We report here the electronic permittivity, formation energy and maximum zone-centre phonon frequency without LO shift of 12 crystals that contain zinc, as calculated at the PBEsol level in VASP.

```
crystal	electronic relative permittivity	formation energy (eV/atom)	max. phonon at Γ, no LO shift (cm⁻¹)
ZnGeN2 (P2_1/c)	5.9	-0.260	765
MgZn2Te3 (Imm2)	7.7	-0.528	261
Zn2GaCuS4 (I-42m)	7.2	-0.714	350
Zn8Se3S5 (P3m1)	6.5	-0.747	335
Zn2BeSeS2 (Imm2)	6.2	-0.829	544
KLiZnS2 (I-4m2)	4.6	-1.146	436
Mg2ZnCdO4 (C2/m)	4.4	-1.951	538
Mg2ZnCdO4 (Pm)	4.1	-1.964	583
Sr3ZnO4 (Cmmm)	4.5	-2.330	487
Mg3ZnO4 (P-6m2)	3.4	-2.428	573
Mg3ZnO4 (Pmm2)	3.4	-2.429	549
Ca2ZnWO6 (I4/m)	5.0	-2.519	843
```

Broadly speaking, the formation energy follows the electronic permittivity: where one is higher, the other is usually higher. The comparison of Ca2ZnWO6 with Mg2ZnCdO4 (Pm) runs counter to this trend. Although Ca2ZnWO6 has the higher electronic permittivity of the two (5.0 against 4.1), its formation energy is lower (-2.519 eV/atom against -1.964 eV/atom). Zn2GaCuS4 also departs from the trend when compared with ZnGeN2, as it combines a higher electronic permittivity (7.2 versus 5.9) with a lower formation energy (-0.714 eV/atom versus -0.260 eV/atom). Of the crystals in the table, 6 contain oxygen. Their mean electronic permittivity is 4.1, whereas the remaining crystals average 6.3.